For 6 sheets that contain hydrogen, the electron affinity, ionisation energy and minimum direct gap were determined by calculation. The method was PBE+D3(BJ) and the code was the unnamed code.

```json
[
  {"crystal": "MgAl2H8", "form": "3 layers", "electron affinity (eV)": 3.2, "ionisation energy (eV)": 7.7, "minimum direct gap (eV)": 4.833},
  {"crystal": "CaHBr", "form": "3 layers", "electron affinity (eV)": 2.8, "ionisation energy (eV)": 6.8, "minimum direct gap (eV)": 4.028},
  {"crystal": "MgZnH4O4", "form": "3 layers", "electron affinity (eV)": 1.2, "ionisation energy (eV)": 3.8, "minimum direct gap (eV)": 2.615},
  {"crystal": "ZnH2O2", "form": "4 layers", "electron affinity (eV)": 1.5, "ionisation energy (eV)": 3.8, "minimum direct gap (eV)": 2.407},
  {"crystal": "LiHO", "form": "4 layers", "electron affinity (eV)": 1.0, "ionisation energy (eV)": 4.9, "minimum direct gap (eV)": 3.885},
  {"crystal": "AlHO2", "form": "4 layers", "electron affinity (eV)": 1.3, "ionisation energy (eV)": 5.8, "minimum direct gap (eV)": 4.499}
]
```

MgAl2H8 shows the largest minimum direct gap of the set (4.833 eV). At the other end lies ZnH2O2, with 2.407 eV. On the whole, the data show a positive tendency, with a larger minimum direct gap mostly found alongside a higher ionisation energy. Comparing CaHBr with AlHO2 illustrates a departure from the trend. With an ionisation energy of 6.8 eV against 5.8 eV, CaHBr might be expected to follow the pattern, yet its minimum direct gap of 4.028 eV is smaller than the 4.499 eV found for AlHO2.